Crystals that contain scandium and their calculated effective hole mass and band gap

The following table covers 7 crystals that contain scandium. Their effective hole mass and band gap are not measured values but results of r2SCAN+rVV10 calculations that I carried out with VASP 6.6.1. I took the structures from an earlier relaxation with r2SCAN.

\begin{tabular}{lrr}
\hline
crystal & hole mass (mₑ) & band gap (eV) \\
\hline
La2ScAl3O9 (P-3m1) & 0.8 & 2.46 \\
Sc6Al3Ga2InN12 (P-1) & 0.6 & 1.65 \\
YScN2 (Pmmn) & 0.4 & 0.43 \\
ScInO3 (R32) & 1.4 & 3.46 \\
La2ScAlO6 (P4/mmm) & 0.8 & 3.39 \\
ScInN2 (Pmmn) & 0.6 & 2.18 \\
Sc6Al3GaIn2N12 (P-1) & 0.7 & 1.75 \\
\hline
\end{tabular}

The band gap ranges from 0.43 eV for YScN2 to 3.46 eV for ScInO3. As a tendency, the band gap and the effective hole mass rise together: the crystals whose band gap is larger are mostly those whose effective hole mass is larger. ScInN2 does not fit this tendency: its band gap is larger than that of Sc6Al3GaIn2N12 (2.18 eV against 1.75 eV), yet its effective hole mass is smaller (0.6 mₑ against 0.7 mₑ). Of the crystals in the table, 3 contain oxygen. Their mean band gap is 3.10 eV, compared with 1.50 eV for the remaining ones.